We calculated the density and volume per atom of 14 crystals of space group Fm-3m that contain tellurium with PBE, using VASP, and collect the values below. Mean atomic masses are taken from the formulas and do not depend on the calculations.

| crystal | density (g/cm³) | mean atomic mass (u) | volume per atom (Å³) |
|---|---|---|---|
| Tl2B6Te | 6.9 | 66.8 | 16.0 |
| SiTe2S6 | 4.6 | 52.8 | 19.3 |
| CdTeF6 | 3.6 | 44.2 | 20.5 |
| Sc3Te | 4.8 | 65.6 | 22.8 |
| WTe3 | 10.3 | 141.7 | 22.8 |
| BeTe3 | 6.6 | 98.0 | 24.6 |
| SiTe3 | 6.6 | 102.7 | 25.8 |
| BeTe6Br | 6.7 | 106.8 | 26.4 |
| Te7Se | 7.4 | 121.5 | 27.2 |
| SiTe7 | 7.0 | 115.2 | 27.4 |
| CdTe3 | 7.2 | 123.8 | 28.4 |
| SnTe3 | 7.2 | 125.4 | 28.8 |
| TlTe3 | 8.2 | 146.8 | 29.8 |
| Bi6Te | 9.6 | 197.4 | 34.0 |

Of all entries, Bi6Te has the largest volume per atom, 34.0 Å³, and Tl2B6Te the smallest, 16.0 Å³. The table shows a tendency for the volume per atom to rise along with the mean atomic mass. An exception appears between WTe3 (mean atomic mass 141.7 u, volume per atom 22.8 Å³) and SiTe7 (mean atomic mass 115.2 u, volume per atom 27.4 Å³). The mean atomic mass is higher for WTe3, but its volume per atom is smaller.